# Crystals that contain oxygen and their calculated volume per atom and band gap

The following table contains volume per atom and band gap for 8 crystals that contain oxygen. The values were calculated with SIESTA 5.4.2 at the PBEsol level. The mean atomic mass is not a result of the calculations but follows directly from the formula.

| crystal | structure | volume per atom (Å³) | mean atomic mass (u) | band gap (eV) |
|---|---|---|---|---|
| Co2CuPtO4 | P2/c | 9.9 | 55 | 0.00 |
| MgCuO2 | P4/mmm | 9.3 | 30 | 0.00 |
| La3AlO | Pm-3m | 24.9 | 92 | 0.00 |
| La2SnPbO6 | P4/mmm | 15.5 | 70 | 0.00 |
| La4S3O3 | P2/m | 21.1 | 70 | 1.12 |
| Sr2ZrSnO6 | P4/m | 13.6 | 48 | 2.96 |
| ZrHf3O8 | P4/mmm | 10.7 | 63 | 3.43 |
| BaO | rock salt | 21.0 | 77 | 1.92 |

When the 3 crystals that contain lanthanum are taken separately, their mean band gap is 0.37 eV, against 1.66 eV for all others. No systematic connection is found between the mean atomic mass and the band gap of the crystals listed.

It is usual for band gaps from PBEsol to fall below the measured ones.